For 9 crystals that contain zinc, the effective electron mass and formation energy given below were obtained from PBE+D3 calculations performed in GPAW 26.7.0.

```
crystal             electron mass (mₑ)  formation energy (eV/atom)
Zn3CdTe2Se2 (Cmm2)               0.081                       -0.53
Zn3CdTe2SeS (Cm)                 0.095                       -0.55
Zn4Te2SeS (P-42m)                0.109                       -0.57
Zn2CdHgS4 (P3m1)                 0.116                       -0.65
MgZnAsI (P3m1)                   0.165                       -0.47
MgZnPI (P3m1)                    0.195                       -0.51
ZnSiN2 (R3m)                     0.216                       -0.51
ZnSiN2 (P3m1)                    0.226                       -0.50
ZnPbTe2 (P3m1)                   0.626                       -0.28
```

Among the entries, the highest formation energy belongs to ZnPbTe2, at -0.28 eV/atom, and the lowest to Zn2CdHgS4, at -0.65 eV/atom. For the majority of entries, a higher formation energy is accompanied by a larger effective electron mass.

Zn3CdTe2Se2 and Zn2CdHgS4 depart from this tendency. Zn3CdTe2Se2 has the higher formation energy (-0.53 eV/atom against -0.65 eV/atom), yet its effective electron mass (0.081 mₑ) is smaller than that of Zn2CdHgS4 (0.116 mₑ). Averaged over the 3 crystals that contain sulfur, the formation energy is -0.59 eV/atom. For the remaining crystals, the mean is -0.47 eV/atom. It should be kept in mind that such calculations do not show whether every crystal listed can be made. Some have so far been described only on paper.